Listed below are 13 films with (100) faces together with their electron affinity and minimum direct gap, each obtained from a PBE+D3(BJ) calculation in SIESTA. The crystal structures were relaxed beforehand with PBE, a different method from the one used for the values here.

```
crystal,crystal structure,film,electron affinity (eV),minimum direct gap (eV)
Al2Ga3Sb5(100),I-4m2,4.4 Å,3.7,1.12
Al3Ga2As5(100),I-4m2,6.1 Å,4.8,0.66
InAlN2(100),Pna2_1,11.5 Å,4.1,1.15
ZnCd2Se3(100),I-4m2,6.4 Å,4.0,1.70
ZnCd2Te3(100),I-4m2,6.8 Å,3.5,1.67
GeO2(100),rutile,9.0 Å,6.3,1.77
Ga2TeS2(100),I4_1md,7.2 Å,3.1,2.06
MgZnO2(100),Pmn2_1,5.0 Å,3.2,2.34
SiGeO4(100),P2_1,8.8 Å,4.2,4.17
Rb2S3(100),Cmc2_1,15.1 Å,2.7,1.36
K4I2O(100),I4/mmm,10.7 Å,1.3,1.45
CdSO4(100),Pmn2_1,13.1 Å,4.6,3.03
GaIn2As2N(100),I-4m2,4.0 Å,4.2,0.29
```

The largest electron affinity in the table belongs to GeO2(100) (6.3 eV). The smallest electron affinity belongs to K4I2O(100) (1.3 eV). There is no evident trend linking the electron affinity to the minimum direct gap across these entries.